## Table of shear modulus and maximum zone-centre phonon frequency without LO shift for crystals that contain arsenic

Below are calculated shear modulus and maximum zone-centre phonon frequency without LO shift for 10 crystals that contain arsenic. Method: PBEsol, program: Quantum ESPRESSO.

| crystal | structure | shear modulus (GPa) | max. phonon at Γ, no LO shift (cm⁻¹) |
|---|---|---|---|
| B2AsP | P-4m2 | 144 | 756.5 |
| TaSiAs | P4/nmm | 111 | 429.4 |
| TiWAs2 | Imm2 | 92 | 341.6 |
| TiAs | rock salt | 68 | 278.2 |
| TiIrAs | half-Heusler | 65 | 253.6 |
| AlBAs2 | P3m1 | 60 | 623.4 |
| Ga4SbAs3 | P-43m | 38 | 250.4 |
| SnAs | rock salt | 36 | 96.9 |
| Mg2AuAs | Heusler | 34 | 225.2 |
| Na2MgZnAs2 | P-4m2 | 24 | 305.4 |

B2AsP has the highest shear modulus in the table at 144 GPa, and Na2MgZnAs2 the lowest at 24 GPa. Crystals with a higher maximum zone-centre phonon frequency without LO shift mostly have a higher shear modulus as well, though not in every case. Na2MgZnAs2 and Ga4SbAs3 go against this. Na2MgZnAs2 has the higher maximum zone-centre phonon frequency without LO shift of the two (305.4 cm⁻¹ against 250.4 cm⁻¹), yet its shear modulus is lower: 24 GPa against 38 GPa. The same thing happens with AlBAs2 and TiWAs2. With 623.4 cm⁻¹, AlBAs2 has the higher maximum zone-centre phonon frequency without LO shift (against 341.6 cm⁻¹ for TiWAs2), but its shear modulus is lower: 60 GPa against 92 GPa.